I computed density and band gap for 15 crystals of space group Cm that contain sulfur with r2SCAN+rVV10, using VASP. The results are in the table. The mean atomic mass is not computed. I derived it from the formula.

```
crystal       density (g/cm³)  mean atomic mass (u)  band gap (eV)
W3Te5S                   9.03                 135.7          0.949
Zr2Se3S                  4.99                  75.2          0.732
NbMoSn2Se3S5             4.92                  68.6          0.000
Tl3AsSeS2                7.20                 118.7          1.118
Sb3AsSeS2                4.90                  83.3          0.000
Cd4Te3S                  5.58                 108.1          0.795
NbMo2S6                  4.81                  53.0          0.000
Al3SbSeS2                3.76                  49.4          0.000
ZnCd3Se2S2               5.14                  78.1          1.385
HfTiSe2S2                5.56                  74.7          0.299
W4Se7S                   8.94                 110.0          1.084
Bi3SbTe4S2               6.99                 132.3          0.534
GeSnS2                   4.68                  63.9          0.266
Sb4Te3S3                 5.54                  96.6          0.752
As4Te3S3                 5.10                  77.9          0.631
```

A higher density tends to go with a larger band gap, though not in every case. Bi3SbTe4S2 and ZnCd3Se2S2 go against this. Bi3SbTe4S2 has the higher density (6.99 g/cm³ against 5.14 g/cm³), yet its band gap is smaller: 0.534 eV against 1.385 eV. Compare ZnCd3Se2S2 and As4Te3S3: density 5.14 g/cm³ and 5.10 g/cm³, nearly equal. Band gap 1.385 eV and 0.631 eV, clearly apart. Whether each of these crystals can be made is open. Calculations of this kind do not answer it, and some crystals are purely theoretical.